This table gives the volume per atom and density of 12 crystals that contain cobalt as calculated with PET-OMat-S in UPET. Unlike the other columns, the mean atomic mass needs no calculation. It is fixed by the chemical formula.

| crystal | volume per atom (Å³) | mean atomic mass (u) | density (g/cm³) |
|---|---|---|---|
| CoP (Pnma) | 11.470 | 45 | 6.5 |
| CoAsS (Pca2_1) | 14.491 | 55 | 6.3 |
| Mn2CoNi (Pmm2) | 10.595 | 57 | 8.9 |
| CoNi3Si2 (P2_1/m) | 10.878 | 49 | 7.4 |
| SrCoGe2O6 (C2/c) | 13.056 | 39 | 4.9 |
| CoW (P4/mmm) | 13.166 | 121 | 15.3 |
| Fe2Co3Cu3 (P4mm) | 11.448 | 60 | 8.7 |
| MnCo3Si4 (R3) | 11.046 | 43 | 6.5 |
| Al2Co (P-3m1) | 13.650 | 38 | 4.6 |
| Co2NiPt4Ir (P4/mmm) | 14.053 | 144 | 17.0 |
| Co6NiRh (Pm) | 11.340 | 64 | 9.4 |
| Fe3Co2Ni3 (Pm) | 10.629 | 58 | 9.0 |

The volume per atom spans from 10.595 Å³ for Mn2CoNi to 14.491 Å³ for CoAsS. For this set of crystals, knowing the volume per atom says little about the density. In these units the relation is simple. The density in g/cm³ equals 1.6605 times the mean atomic mass in u divided by the volume per atom in Å³. SrCoGe2O6 and CoW sit almost level in volume per atom (13.056 Å³ and 13.166 Å³), while their density values, 4.9 g/cm³ and 15.3 g/cm³, are well apart.